**Calculated band gaps for crystals that contain calcium**

Entries: 12 crystals that contain calcium. Columns: band gaps, as calculated with r2SCAN in VASP. Relaxation was done separately, with PBE, ahead of these calculations. The mean atomic mass follows directly from the formula and is not a calculated value.

| crystal | band gap (eV) | mean atomic mass (u) |
|---|---|---|
| Ca2Hg3Si (R-3m) | 0.00 | 118 |
| CaHgP (P-62m) | 0.00 | 91 |
| CaSbBr (Fmmm) | 0.00 | 81 |
| CaHfTeO2 (I4mm) | 0.35 | 76 |
| SrCaCu2Se4 (P4/mmm) | 0.00 | 71 |
| CaZrS3 (Pnma) | 1.55 | 45 |
| CaZrO3 (I4/mcm) | 4.25 | 36 |
| CaMgAl8Co2 (Cmmm) | 0.00 | 33 |
| CaClF (P6_3/mmc) | 6.20 | 32 |
| Ca4ZnO5 (I4/mmm) | 2.98 | 31 |
| CaMnO3 (I4/mcm) | 1.05 | 29 |
| CaF2 (P4/mmm) | 5.81 | 26 |

As a rule, though not without exceptions, a crystal with a higher mean atomic mass has a smaller band gap. Not every pair follows this. For CaHfTeO2 the mean atomic mass is 76 u, for CaMgAl8Co2 it is 33 u, yet the band gap of CaHfTeO2, at 0.35 eV, is larger than the 0.00 eV of CaMgAl8Co2. A further exception: CaZrO3 has the higher mean atomic mass (36 u against 29 u), yet its band gap is larger than that of CaMnO3 (4.25 eV against 1.05 eV).